**Band gap, ionisation energy and electron affinity of sheets that contain zirconium: calculated values**

For 7 sheets that contain zirconium, the band gap, ionisation energy and electron affinity were calculated with GPAW at the PBEsol level. The results are given in the table. The geometries used were obtained from a preceding relaxation with r2SCAN.

```
crystal    band gap (eV)  ionisation energy (eV)  electron affinity (eV)
ZrBr2              0.559                     4.3                    3.76
Zr4SeS7            0.894                     6.3                    5.42
Zr3PtSeS7          0.628                     6.2                    5.55
ZrHf2TiS8          0.719                     6.3                    5.57
Zr2HfTiS8          0.704                     6.3                    5.60
Zr3TiS8            0.684                     6.3                    5.63
Zr2SeS3            0.844                     6.7                    5.85
```

The extremes of the band gap are given by Zr4SeS7 with 0.894 eV at the upper end and by ZrBr2 with 0.559 eV at the lower end. Crystals with a larger band gap tend to have a higher ionisation energy as well.

Zr4SeS7 goes against this: its band gap is larger than that of Zr2SeS3 (0.894 eV against 0.844 eV), yet its ionisation energy is lower (6.3 eV against 6.7 eV). The mean band gap is 0.789 eV for the 3 crystals that contain selenium and 0.666 eV for those that do not.